The table below lists the band gap, elastic constant C11, longitudinal speed of sound and elastic constant C12 of 7 crystals of space group P-43m that contain arsenic. All values were calculated with PBEsol in Quantum ESPRESSO.

```
crystal   band gap (eV)  C11 (GPa)  longitudinal speed of sound (km/s)  C12 (GPa)
Al4AsP3            1.15     123.07                                 7.2         63
Al4As3P            1.22     113.03                                 6.2         57
GaAl3As4           1.05     108.46                                 5.5         53
Ga4SbAs3           0.00     100.28                                 4.6         46
Al3InAs4           1.28     100.00                                 5.2         52
Al4Sb3As           0.75      86.30                                 4.9         43
GaIn3As4           0.00      83.61                                 4.2         46
```

Crystals with a higher longitudinal speed of sound mostly have a higher elastic constant C11 as well. Al3InAs4 and Ga4SbAs3 go against this. With 5.2 km/s, Al3InAs4 has the higher longitudinal speed of sound (for Ga4SbAs3 it is 4.6 km/s), but the elastic constant C11 of Al3InAs4, 100.00 GPa, is lower than that of Ga4SbAs3, 100.28 GPa. Of all the crystals in the table, Al4AsP3 has the highest longitudinal speed of sound, 7.2 km/s, and GaIn3As4 has the lowest, 4.2 km/s.